Listed here are 20 point defects in crystals that contain strontium together with their density of states near the Fermi level and defect formation energy. The values were computed with PBEsol in VASP.

| crystal | crystal structure | defect | DOS within 0.4 eV of the Fermi level (states/eV per atom) | defect formation energy (eV) |
|---|---|---|---|---|
| Sr2CaTa3O9 | P4/mmm | O vacancy (site 1 of 4), cell of 29 atoms | 0.274 | 6.103 |
| Sr2ZrRuO6 | I4/m | Sr vacancy, cell of 29 atoms | 0.278 | 5.852 |
| BaSrZrNbO6 | F-43m | Zr-on-Sr antisite, cell of 40 atoms | 0.341 | 5.614 |
| SrGeO3 | cubic perovskite | Ge-on-Sr antisite, cell of 40 atoms | 0.042 | 5.313 |
| SrCuO2 | Cmcm | O vacancy (6-fold site), cell of 31 atoms | 0.222 | 3.991 |
| SrAg2Si2 | I4/mmm | Sr vacancy, cell of 24 atoms | 0.362 | 3.931 |
| SrRuO3 | Cmcm | O vacancy (5-fold site), cell of 29 atoms | 0.621 | 3.687 |
| SrAl2Si2 | P-3m1 | Sr vacancy, cell of 29 atoms | 0.256 | 3.581 |
| SrZn2Sb2 | P-3m1 | Sr vacancy, cell of 29 atoms | 0.220 | 3.296 |
| SrHfSb2 | R-3m | Sb vacancy, cell of 27 atoms | 0.382 | 2.885 |
| SrCu2Sb2 | P4/nmm | Sb vacancy (5-fold site), cell of 29 atoms | 0.288 | 2.690 |
| SrScIr4 | F-43m | Sr vacancy, cell of 23 atoms | 0.767 | 2.114 |
| SrPtSb | P-6m2 | Sb-on-Pt antisite, +0.75% biaxial strain in the (0001) plane, cell of 24 atoms | 0.440 | 1.122 |
| SrNiAgAs2 | I-4m2 | As vacancy, +2% biaxial strain in the (001) plane, cell of 24 atoms | 0.504 | 0.557 |
| SrAg2 | Imma | Ag vacancy, cell of 23 atoms | 0.409 | 0.375 |
| SrYPb6 | Fm-3m | Sr-on-Y antisite, cell of 32 atoms | 0.428 | -0.283 |
| SrCd | CsCl type | N interstitial, cell of 33 atoms | 0.714 | -0.327 |
| SrZrNi4P4 | C2/m | O interstitial, cell of 31 atoms | 0.357 | -0.774 |
| SrCd2Sb2 | P-3m1 | Sr-on-Cd antisite, cell of 30 atoms | 0.033 | -0.863 |
| SrPd3O4 | Pm-3n | Sr-on-Pd antisite, cell of 32 atoms | 0.192 | -2.726 |

The highest density of states near the Fermi level in the table is that of the Sr vacancy in SrScIr4, at 0.767 states/eV per atom, and the lowest is that of the Sr-on-Cd antisite in SrCd2Sb2, at 0.033 states/eV per atom. The density of states near the Fermi level does not follow the defect formation energy in any evident way here.

Each defect is neutral. Atoms added or removed are exchanged with the pure elements, and the energies refer to this.